Values for minimum optical phonon frequency and elastic constant C11 of 8 crystals of space group I-4 come from SevenNet-0 calculations run in SevenNet.

```
crystal     min. optical phonon at Γ (cm⁻¹)  C11 (GPa)
NiCu2PbS4                              52.1         76
Mg2SiSnP4                             107.2         94
YV2InO8                               110.3        218
ZnAgAsO4                               50.9         77
Zn4SiGeO8                              93.8        150
Mg2SiSnAs4                             62.4         63
Mg2SiSnN4                             218.2        201
Mg2SiSnSb4                             43.1         51
```

A higher elastic constant C11 usually goes with a higher minimum optical phonon frequency. An exception: ZnAgAsO4 has a higher elastic constant C11 than Mg2SiSnAs4 (77 GPa, 63 GPa), and still its minimum optical phonon frequency is lower (50.9 cm⁻¹, 62.4 cm⁻¹). The elastic constant C11 ranges from 51 GPa for Mg2SiSnSb4 to 218 GPa for YV2InO8. Some of these crystals exist only on paper, and calculations of this kind can't show which of them can be made.